Below you'll find the formation energy and mean nearest-neighbour distance of 7 crystals of space group Fdd2. Everything was calculated in SevenNet at the SevenNet-0 level. The mean atomic mass follows directly from the chemical formula, so no calculation was needed for it.

```
crystal    formation energy (eV/atom)  mean nearest-neighbour distance (Å)  mean atomic mass (u)
TiSiGe                        −0.5069                                2.607                 49.53
Sr3P4                         −0.9826                                2.599                 55.25
BaMnCoGe2                     −0.2931                                2.589                 79.29
Sr3As4                        −0.9524                                2.784                 80.36
Cs2Se                         −1.0059                                3.518                114.93
Ba6SiGeI4                     −1.2965                                3.397                119.36
Sr3Bi4                        −0.7306                                3.312                156.97
```

Crystals with a higher formation energy mostly have a smaller mean nearest-neighbour distance. One exception is Sr3Bi4 against Sr3P4: Sr3Bi4 has the higher formation energy (−0.7306 eV/atom versus −0.9826 eV/atom), but its mean nearest-neighbour distance is larger, 3.312 Å versus 2.599 Å. The highest formation energy in the table belongs to BaMnCoGe2, at −0.2931 eV/atom, and the lowest to Ba6SiGeI4, at −1.2965 eV/atom.